# Computed formation energy and lattice parameter a across crystals of space group Pm

This table summarizes formation energy and lattice parameter a of 11 crystals of space group Pm, as computed at the r2SCAN+D3(BJ) level with GPAW.

| crystal | formation energy (eV/atom) | a (Å) |
|---|---|---|
| AlGa2BP3N | −0.4718 | 6.15 |
| TaPtTe2Se2 | −0.4806 | 6.25 |
| NbRhTe2Se2 | −0.6255 | 6.14 |
| Al5Ga2InTe3Se5 | −0.6149 | 6.77 |
| W2Mo2TeSe3S4 | −0.8022 | 5.63 |
| Mo2Te3Se | −0.3832 | 6.23 |
| Ti2Sn2Se3S5 | −0.9405 | 6.36 |
| Sn2TeSe2S | −0.3849 | 6.33 |
| Al5Ga3Te3Se3S2 | −0.6724 | 6.63 |
| HfSnTe3S | −0.7209 | 6.61 |
| HfTiTe2Se2 | −1.1596 | 6.43 |

With 6.77 Å, the lattice parameter a of Al5Ga2InTe3Se5 is the largest in the set. At the other end, W2Mo2TeSe3S4 has 5.63 Å. Within this table, formation energy gives little indication of lattice parameter a.